## Shear modulus and Poisson's ratio for crystals of two elements

Here is what I got for 15 crystals of two elements. The table lists their shear modulus and Poisson's ratio, all calculated with PBEsol in the unnamed code.

| crystal | shear modulus (GPa) | Poisson's ratio |
|---|---|---|
| CoGe2 (rutile) | 53.45 | 0.31 |
| InN (rock salt) | 104.62 | 0.26 |
| Al5Cu (C2/m) | 35.27 | 0.34 |
| BaB6 (Pm-3m) | 134.10 | 0.16 |
| InAg5 (R32) | 29.11 | 0.38 |
| GeSn (wurtzite) | 31.82 | 0.25 |
| YMg (P-6m2) | 15.19 | 0.32 |
| TaNi3 (I4/mmm) | 104.85 | 0.31 |
| SiC (C2/m) | 153.19 | 0.19 |
| CoAu3 (Cu3Au type) | 11.13 | 0.47 |
| Zr3C2 (P-3m1) | 64.34 | 0.31 |
| CuO (wurtzite) | 21.35 | 0.43 |
| MnS (Cmc2_1) | 13.74 | 0.39 |
| WP (WC type) | 152.81 | 0.25 |
| Ta8Co (I4/mmm) | 71.63 | 0.35 |

In general, the shear modulus goes down as the Poisson's ratio goes up. Where the Poisson's ratio is higher, the shear modulus tends to be lower. One case that doesn't fit is Ta8Co compared with GeSn. The Poisson's ratio of Ta8Co is 0.35 and that of GeSn is 0.25, but the shear modulus of Ta8Co (71.63 GPa) is higher than the 31.82 GPa of GeSn. InAg5 and YMg break the trend as well. InAg5 has the higher Poisson's ratio of the two (0.38 vs. 0.32), but its shear modulus of 29.11 GPa is higher than the 15.19 GPa I get for YMg. Of all the entries, SiC comes out with the highest shear modulus (153.19 GPa), while the lowest shear modulus belongs to CoAu3 (11.13 GPa).